Distance to the site's neighbours, substitution energy and change in volume per atom of point defects in crystals that contain cadmium

We calculated the distance to the site's neighbours, substitution energy and change in volume per atom of 6 point defects in crystals that contain cadmium with PBE, using CP2K. The results are collected in the table.

```
crystal   crystal structure                                                             defect  mean distance to neighbours (Å)  substitution energy (eV)  change in volume (%)
Mg3CdO4              P4/mmm  Cl-doped, −1% biaxial strain in the (001) plane, cell of 32 atoms                           2.5629                      4.22                 12.27
CdTe                   Imm2  Sb-doped, +1% biaxial strain in the (110) plane, cell of 32 atoms                           2.7881                      1.51                  0.06
AlInCdO4                R3m                                         Si-doped, cell of 28 atoms                           1.7884                      1.40                  0.30
Cd2TeSe               P-4m2                                          V-doped, cell of 32 atoms                           2.6297                      0.95                 -0.87
CdZnS2                P-4m2                                         Ga-doped, cell of 32 atoms                           2.3913                      0.91                 -0.04
CdHg3Te4              P-43m                                         Li-doped, cell of 32 atoms                           2.7728                     -0.21                 -1.36
```

As a tendency, a larger change in volume per atom went with a higher substitution energy in this table. Si-doped AlInCdO4 and Sb-doped CdTe went against the tendency. The change in volume per atom was larger for Si-doped AlInCdO4 (0.30 %) than for Sb-doped CdTe (0.06 %), while the substitution energy of Si-doped AlInCdO4 (1.40 eV) was lower than that of Sb-doped CdTe (1.51 eV). The 3 crystals that contain tellurium had a mean substitution energy of 0.75 eV, the others one of 2.18 eV. We considered neutral defects only, with energies given for exchange of atoms with the pure elements.